Set: 14 crystals of space group P4/nmm. Quantities: densities of states near the Fermi level. Source: LDA calculations in SIESTA. Geometry relaxation was done separately, using PBE. The mean atomic mass was not computed in these runs. It is set by the composition.

```
crystal   mean atomic mass (u)  DOS within 0.2 eV of the Fermi level (states/eV per atom)
InBi                       162                                                      0.272
MnWAs                      105                                                      0.964
TaMoN                       97                                                      0.269
HfMoN2                      76                                                      0.623
ZrHfN2                      74                                                      0.310
HfGeN2                      70                                                      0.185
ZrCuSiAs                    64                                                      0.181
HfTiN2                      64                                                      0.399
Fe2As                       62                                                      0.970
FeNi                        57                                                      0.950
TiNiSi                      45                                                      0.545
KMnP                        42                                                      0.815
CaBe2Ge2                    41                                                      0.168
NaMnP                       36                                                      0.593
```

The density of states near the Fermi level spans from 0.168 states/eV per atom for CaBe2Ge2 to 0.970 states/eV per atom for Fe2As. The density of states near the Fermi level and the mean atomic mass show no clear relation in this table. Among the 3 crystals that contain manganese, the mean density of states near the Fermi level is 0.791 states/eV per atom. Among the others it is 0.443 states/eV per atom. InBi and TaMoN nearly match in density of states near the Fermi level (0.272 states/eV per atom, 0.269 states/eV per atom). In mean atomic mass they are well apart (162 u, 97 u).